### Density, volume per atom, shortest interatomic distance and band gap of crystals that contain oxygen

The table below covers 9 crystals that contain oxygen and gives the density, volume per atom, shortest interatomic distance and band gap of each. PBEsol calculations in the unnamed plane-wave code supply every value.

| crystal | density (g/cm³) | volume per atom (Å³) | shortest distance (Å) | band gap (eV) |
|---|---|---|---|---|
| Ta2O5 (C2) | 9.56 | 11.0 | 1.90 | 2.40 |
| LaFePO (P4/nmm) | 6.36 | 15.8 | 2.20 | 0.00 |
| Ba3SiO (Pm-3m) | 5.12 | 29.6 | 2.65 | 0.00 |
| LiTaO3 (P4/mbm) | 6.94 | 11.3 | 1.96 | 2.41 |
| ZrO2 (Pca2_1) | 6.08 | 11.2 | 2.04 | 3.86 |
| CdO (rock salt) | 8.26 | 12.9 | 2.35 | 0.00 |
| Mg3SnO (Pm-3m) | 4.20 | 16.4 | 2.17 | 0.00 |
| Li2O2 (P6_3/mmc) | 2.38 | 8.0 | 1.52 | 2.20 |
| ZrO2 (fluorite) | 6.30 | 10.8 | 2.19 | 3.33 |

As a rule, though not without exceptions, the volume per atom is smaller where the band gap is larger. ZrO2 (Pca2_1) and Li2O2 run against this tendency: ZrO2 (Pca2_1) has the larger band gap (3.86 eV against 2.20 eV), yet its volume per atom is larger (11.2 Å³ against 8.0 Å³).